**Crystals of three elements: Fermi velocity and density of states near the Fermi level**

The following table gathers 12 crystals of three elements, together with their Fermi velocity and density of states near the Fermi level as calculated at the rSCAN level in GPAW. The crystal structures used here had been relaxed beforehand with r2SCAN. Only the mean atomic mass stands apart here, as it is obtained from the formula and not from the calculations.

| crystal | structure | mean atomic mass (u) | mean Fermi velocity (×10⁵ m/s) | DOS within 0.2 eV of the Fermi level (states/eV per atom) |
|---|---|---|---|---|
| TiMoGe2 | P-6m2 | 72.3 | 3.776 | 0.57 |
| Zn2AuGe | F-43m | 100.1 | 10.001 | 0.45 |
| PtRuW2 | Pmm2 | 166.0 | 4.379 | 0.75 |
| TaNbW2 | Pmmm | 160.4 | 6.257 | 0.74 |
| CoPdSn2 | P-3m1 | 100.7 | 6.665 | 0.54 |
| PtIrW2 | Pmm2 | 188.7 | 5.778 | 0.46 |
| ZnSiN2 | P-6m2 | 30.4 | 5.158 | 0.26 |
| CuPd2Sn | P-6m2 | 98.8 | 6.712 | 0.38 |
| TiTaW2 | Pmmm | 149.1 | 4.584 | 1.19 |
| HfTaC2 | P4/mmm | 95.9 | 8.565 | 0.25 |
| Li2AuGe | F-43m | 70.9 | 10.073 | 0.25 |
| CoAuSn2 | P-3m1 | 123.3 | 6.723 | 0.52 |

On the whole, the density of states near the Fermi level falls as the Fermi velocity rises: where the Fermi velocity is higher, the density of states near the Fermi level is usually lower. You can see an exception in CoAuSn2 and ZnSiN2: CoAuSn2 has the higher Fermi velocity of the two, 6.723 ×10⁵ m/s compared with 5.158 ×10⁵ m/s, and still its density of states near the Fermi level (0.52 states/eV per atom) is higher than that of ZnSiN2 (0.26 states/eV per atom). For the 4 crystals in the table that contain tungsten, the density of states near the Fermi level averages 0.79 states/eV per atom. The other crystals have a mean density of states near the Fermi level of 0.40 states/eV per atom.